**Data on change in volume per atom and distance to the site's neighbours for point defects in crystals that contain selenium**

Calculations with rev-vdW-DF2 in CP2K give the change in volume per atom and distance to the site's neighbours of 6 point defects in crystals that contain selenium, collected in the table.

| crystal | crystal structure | defect | change in volume (%) | mean distance to neighbours (Å) |
|---|---|---|---|---|
| SiSe2 | Ibam | 10% Sn | 1.98 | 2.590 |
| HgSe | zinc blende | Au-doped, cell of 32 atoms | -1.18 | 2.584 |
| Mo4Se7S | R3m | N-doped, cell of 24 atoms | -2.11 | 2.001 |
| In2TeSe | R3m | As-doped, cell of 28 atoms | -1.12 | 2.682 |
| TaWSeS3 | P3m1 | Sb-doped, cell of 24 atoms | 2.58 | 2.809 |
| TaSnSe4 | P-3m1 | In-doped, cell of 24 atoms | 3.71 | 2.784 |

A larger distance to the site's neighbours mostly goes with a larger change in volume per atom. The trend does not hold for As-doped In2TeSe and SiSe2 with 10% Sn. Although the distance to the site's neighbours of As-doped In2TeSe is larger (2.682 Å versus 2.590 Å), its change in volume per atom, -1.12 %, is smaller than that of SiSe2 with 10% Sn, 1.98 %. The largest change in volume per atom belongs to In-doped TaSnSe4 (3.71 %), the smallest to N-doped Mo4Se7S (-2.11 %).